For 17 crystals of four elements I ran r2SCAN calculations in VASP to get the formation energy, density and volume per atom. The values are in the table. Mean atomic masses follow from the formulas alone.

```json
[
  {"crystal": "Zn2Al3GaO8 (Cm)", "formation energy (eV/atom)": -2.5911, "density (g/cm³)": 4.886, "mean atomic mass (u)": 29.2, "volume per atom (Å³)": 9.938},
  {"crystal": "TiTaCo9W (P3m1)", "formation energy (eV/atom)": -0.0312, "density (g/cm³)": 11.497, "mean atomic mass (u)": 78.6, "volume per atom (Å³)": 11.350},
  {"crystal": "HfCdCu2O4 (I4mm)", "formation energy (eV/atom)": -1.3842, "density (g/cm³)": 8.150, "mean atomic mass (u)": 60.2, "volume per atom (Å³)": 12.276},
  {"crystal": "V2WMoSi8 (Cmm2)", "formation energy (eV/atom)": -0.3877, "density (g/cm³)": 6.444, "mean atomic mass (u)": 50.5, "volume per atom (Å³)": 13.020},
  {"crystal": "TaRuWC (P-6m2)", "formation energy (eV/atom)": -0.2145, "density (g/cm³)": 14.865, "mean atomic mass (u)": 119.5, "volume per atom (Å³)": 13.346},
  {"crystal": "Hf2NiPtSi4 (Pm)", "formation energy (eV/atom)": -0.5875, "density (g/cm³)": 10.214, "mean atomic mass (u)": 90.4, "volume per atom (Å³)": 14.694},
  {"crystal": "TaBi2AsO8 (P2/c)", "formation energy (eV/atom)": -1.8619, "density (g/cm³)": 7.387, "mean atomic mass (u)": 66.8, "volume per atom (Å³)": 15.020},
  {"crystal": "ScNbRu2Si2 (Pmn2_1)", "formation energy (eV/atom)": -0.8268, "density (g/cm³)": 7.170, "mean atomic mass (u)": 66.0, "volume per atom (Å³)": 15.292},
  {"crystal": "Hf2TaNbSi4 (Pmmm)", "formation energy (eV/atom)": -0.3441, "density (g/cm³)": 9.380, "mean atomic mass (u)": 92.9, "volume per atom (Å³)": 16.445},
  {"crystal": "WMoS3O (Imma)", "formation energy (eV/atom)": -0.7475, "density (g/cm³)": 6.582, "mean atomic mass (u)": 65.3, "volume per atom (Å³)": 16.482},
  {"crystal": "Zn3Si2GeP6 (P31m)", "formation energy (eV/atom)": -0.2266, "density (g/cm³)": 3.641, "mean atomic mass (u)": 42.6, "volume per atom (Å³)": 19.414},
  {"crystal": "AlSbAsN (R3m)", "formation energy (eV/atom)": 0.3550, "density (g/cm³)": 4.798, "mean atomic mass (u)": 59.4, "volume per atom (Å³)": 20.564},
  {"crystal": "AlIn3BP5 (Cm)", "formation energy (eV/atom)": -0.2946, "density (g/cm³)": 4.184, "mean atomic mass (u)": 53.7, "volume per atom (Å³)": 21.316},
  {"crystal": "MgAg2SnS4 (Ama2)", "formation energy (eV/atom)": -0.6574, "density (g/cm³)": 4.236, "mean atomic mass (u)": 60.9, "volume per atom (Å³)": 23.863},
  {"crystal": "Mg3Sb2As2P2 (P-42m)", "formation energy (eV/atom)": -0.1786, "density (g/cm³)": 3.645, "mean atomic mass (u)": 58.7, "volume per atom (Å³)": 26.736},
  {"crystal": "LaAuBiSb (Pmm2)", "formation energy (eV/atom)": -0.7959, "density (g/cm³)": 10.127, "mean atomic mass (u)": 166.7, "volume per atom (Å³)": 27.326},
  {"crystal": "AlGaAg2Te4 (Pc)", "formation energy (eV/atom)": -0.3899, "density (g/cm³)": 5.568, "mean atomic mass (u)": 102.9, "volume per atom (Å³)": 30.673}
]
```

Where the mean atomic mass is higher, the density is usually higher too. The rule is not strict. One exception is AlGaAg2Te4: its mean atomic mass is higher than that of HfCdCu2O4 (102.9 u against 60.2 u), yet its density is lower (5.568 g/cm³ against 8.150 g/cm³). For AlGaAg2Te4 the volume per atom is 30.673 Å³, against 12.276 Å³ for HfCdCu2O4. This is why AlGaAg2Te4 is less dense, even with its heavier atoms.